Calculations with SCAN in GPAW 26.7.0 supply the band gaps of 7 crystals that contain germanium, which the following table sets side by side. All calculations start from crystal structures that PBEsol has already relaxed. The formula alone fixes the mean atomic mass, so this column is not a computed result.

```
crystal	band gap (eV)	mean atomic mass (u)
CoSiGe (P6_3/mmc)	0.0	53
HfNi6Si3Ge3 (P-6m2)	0.0	64
RuGe (NiAs type)	0.0	87
GePbO4 (Pmn2_1)	0.3	57
Si14GeSn (P-42m)	0.5	37
SiGe (P-6m2)	0.6	50
MgTi2GeO6 (R3)	1.8	29
```

Sort the crystals by mean atomic mass, and their band gaps mostly run the other way. Compare GePbO4 with CoSiGe. The mean atomic mass is higher for GePbO4, 57 u against 53 u, and still the band gap of GePbO4 is larger: 0.3 eV against 0.0 eV.